Calculated values of lattice parameter c, band gap and Debye temperature for a set of crystals of space group C2/m

Each row below is one of 7 crystals of space group C2/m, with its lattice parameter c, band gap and Debye temperature as calculated by SIESTA using PBEsol.

```
crystal     c (Å)  band gap (eV)  elastic Debye temperature (K)
NaCu3S2      8.00            0.4                          282.4
HfTiSn2S8    7.01            0.0                          285.9
HfZn3AlGa2   5.66            0.0                          338.6
Mg3ZnSe4     6.67            1.0                          370.8
Ca2LaTaO6    5.80            3.3                          391.2
TiO2         6.55            2.8                          600.1
Sc2AlInN4    5.49            1.6                          727.6
```

Crystals with a larger lattice parameter c tend to have a lower Debye temperature, though not in every case. The trend does not hold for TiO2 and HfZn3AlGa2. TiO2 has a larger lattice parameter c than HfZn3AlGa2 (6.55 Å and 5.66 Å). Its Debye temperature of 600.1 K is still higher than the 338.6 K of HfZn3AlGa2. The Debye temperature spans from 282.4 K for NaCu3S2 up to 727.6 K for Sc2AlInN4.